**Crystals that contain chlorine: volume per atom and density**

We ran PET-OMAD-S calculations in UPET on 8 crystals that contain chlorine, and what you see in the table are the resulting volume per atom and density. You get the mean atomic mass straight from the formula, so it isn't a calculated result.

| crystal | structure | volume per atom (Å³) | density (g/cm³) | mean atomic mass (u) |
|---|---|---|---|---|
| Cs2Sn2Br3Cl3 | Pmm2 | 35.826 | 3.94 | 84.9 |
| In5Cl9 | R-3c | 26.965 | 3.93 | 63.8 |
| Sr2Zr2P3Cl3 | Amm2 | 23.766 | 3.89 | 55.7 |
| CsKScAgCl6 | F-43m | 27.027 | 3.30 | 53.8 |
| CsCdBrCl2 | P4/mmm | 29.800 | 4.41 | 79.2 |
| Pb2NCl | R-3m | 22.052 | 8.73 | 116.0 |
| Cs2TiBr2Cl4 | Imm2 | 30.762 | 3.69 | 68.4 |
| Cs2Ge2BrCl5 | Cmmm | 29.051 | 3.82 | 66.8 |

- Now compare mean atomic mass with density: crystals with a higher mean atomic mass mostly have a higher density too.
- Against the trend, Cs2TiBr2Cl4 has a higher mean atomic mass than In5Cl9, 68.4 u against 63.8 u, and a density that is lower, 3.69 g/cm³ against 3.93 g/cm³.
- The density of Cs2TiBr2Cl4 is lower than that of In5Cl9, even with heavier atoms. That comes down entirely to space: the volume per atom is 30.762 Å³ for Cs2TiBr2Cl4 and 26.965 Å³ for In5Cl9.
- The 5 crystals that contain caesium have a mean density of 3.83 g/cm³, and the rest have one of 5.52 g/cm³.